The 8 crystals of space group P2/m in the table are listed with their maximum zone-centre phonon frequency without LO shift, mean nearest-neighbour distance, formation energy and minimum optical phonon frequency. These were obtained from calculations with PBE in VASP 6.6.1.

| crystal | max. phonon at Γ, no LO shift (cm⁻¹) | mean nearest-neighbour distance (Å) | formation energy (eV/atom) | min. optical phonon at Γ (cm⁻¹) |
|---|---|---|---|---|
| TaNbMo2 | 234.1 | 2.7678 | −0.09 | 143 |
| ZrW2Mo | 253.9 | 2.7663 | 0.08 | 131 |
| TaW2Mo | 234.9 | 2.7572 | −0.08 | 142 |
| TiTaMo2 | 263.7 | 2.7250 | −0.08 | 134 |
| Ta2VMn | 259.6 | 2.6256 | 0.03 | 112 |
| GaHgS2Cl | 349.3 | 2.5259 | −0.32 | −52 |
| Mg5ZnO6 | 613.8 | 2.1205 | −2.49 | 137 |
| ScInCu2O4 | 643.2 | 1.9290 | −1.74 | 45 |

The mean nearest-neighbour distance tends to fall as the maximum zone-centre phonon frequency without LO shift rises. ZrW2Mo and TaW2Mo run against this tendency. ZrW2Mo has the higher maximum zone-centre phonon frequency without LO shift, 253.9 cm⁻¹ against 234.9 cm⁻¹, but its mean nearest-neighbour distance, 2.7663 Å, is larger than the 2.7572 Å of TaW2Mo. The mean nearest-neighbour distance ranges from 1.9290 Å for ScInCu2O4 to 2.7678 Å for TaNbMo2.

Imaginary phonon frequencies are listed in the table as negative numbers. Where one occurs, the structure is unstable in the given form.